In the table below are the density and volume per atom of 9 crystals of space group Pmmm that contain oxygen. These values were not taken from elsewhere but calculated by us with PBE in the unnamed plane-wave code. We list the mean atomic mass only for reference, since it follows from the chemical formula and not from the calculations.

| crystal | density (g/cm³) | mean atomic mass (u) | volume per atom (Å³) |
|---|---|---|---|
| MgCd5O6 | 7.279 | 57 | 13.0 |
| ZnCd5O6 | 7.698 | 60 | 13.0 |
| SnO3 | 4.982 | 42 | 13.9 |
| AlO2 | 2.114 | 20 | 15.4 |
| Hg2O | 12.677 | 139 | 18.2 |
| As2CO3 | 3.015 | 35 | 19.3 |
| CuSnO | 5.464 | 66 | 20.1 |
| InCd3O | 6.939 | 94 | 22.4 |
| InBiO | 6.642 | 113 | 28.3 |

The density ranges from 2.114 g/cm³ for AlO2 up to 12.677 g/cm³ for Hg2O. The table suggests that a higher density goes, more often than not, with a higher mean atomic mass. The comparison between ZnCd5O6 and InBiO runs the other way. Although the density of ZnCd5O6 is higher, at 7.698 g/cm³ against 6.642 g/cm³, its mean atomic mass is lower, at 60 u against 113 u. Although the atoms of InBiO are heavier, it is the less dense of the two because they take up more room, with a volume per atom of 28.3 Å³ against 13.0 Å³ for ZnCd5O6. Since density is the mean atomic mass divided by the volume per atom, the larger volume accounts for the result.